Calculated elastic constant C11 and maximum zone-centre phonon frequency without LO shift for crystals of space group F-43m

Let's look at 17 crystals of space group F-43m. We use MACE with MACE-MPA-0+D3(BJ) to calculate their elastic constant C11 and maximum zone-centre phonon frequency without LO shift, and the table sums them up.

```
crystal    C11 (GPa)  max. phonon at Γ, no LO shift (cm⁻¹)
MgZnFeH6      205.95                                  1930
SrMgFeH6      135.67                                  1871
SiCO4         239.09                                  1309
CaSO4          47.77                                  1062
TiSiO4        127.77                                  1019
ZnTeO4         58.27                                   830
ZnAl4CdO8     245.61                                   809
Mg4HfSiO8     241.03                                   807
Mg4SiSnO8     254.48                                   775
Mg4SiGeO8     286.79                                   764
MgZnAl4O8     289.20                                   746
Sc4ZnCdO8     206.88                                   641
MgZnIn4O8     189.89                                   579
Al5AgSe8       89.53                                   363
TiMnIrGe      283.62                                   270
AlInBi2        48.01                                   253
ZrMnIrGe      165.57                                   215
```

If we scan the elastic constant C11 column, MgZnAl4O8 comes out on top and CaSO4 ends up at the bottom. If we plot maximum zone-centre phonon frequency without LO shift against elastic constant C11 for these crystals, we get no clear pattern.

Among these crystals, 7 contain magnesium. Their elastic constant C11 averages 229.00 GPa, compared with 151.21 GPa for the others. The elastic constant C11 doesn't separate CaSO4 from AlInBi2 (47.77 GPa against 48.01 GPa), but the maximum zone-centre phonon frequency without LO shift does: 1062 cm⁻¹ against 253 cm⁻¹.